### Results for crystals that contain indium: shear modulus and effective electron mass

Calculations with PBE+D3(BJ) in VASP give the shear modulus and effective electron mass of 11 crystals that contain indium. The table collects the results.

| crystal | structure | shear modulus (GPa) | electron mass (mₑ) |
|---|---|---|---|
| GaInSe2 | P6_3mc | 16 | 0.080 |
| InS | C2/m | 20 | 0.269 |
| Ga3InSeS3 | P3m1 | 19 | 0.164 |
| In2SeS | P2_1/m | 18 | 0.247 |
| InSe | P6_3/mmc | 14 | 0.070 |
| InAgCl4 | C2/m | 8 | 0.476 |
| AlInTe2 | P-6m2 | 15 | 0.472 |
| Ga3InS4 | P3m1 | 21 | 0.183 |
| InS | P-6m2 | 17 | 0.137 |
| GaInS2 | P3m1 | 19 | 0.163 |
| InSe | C2/m | 19 | 0.200 |

At the top of the range lies Ga3InS4, with a shear modulus of 21 GPa. At the bottom lies InAgCl4, with 8 GPa. Knowing the shear modulus of a crystal in this table does not tell us much about its effective electron mass. Of the crystals listed, 6 contain sulfur. Their mean shear modulus is 19 GPa. The mean for the remainder is 14 GPa.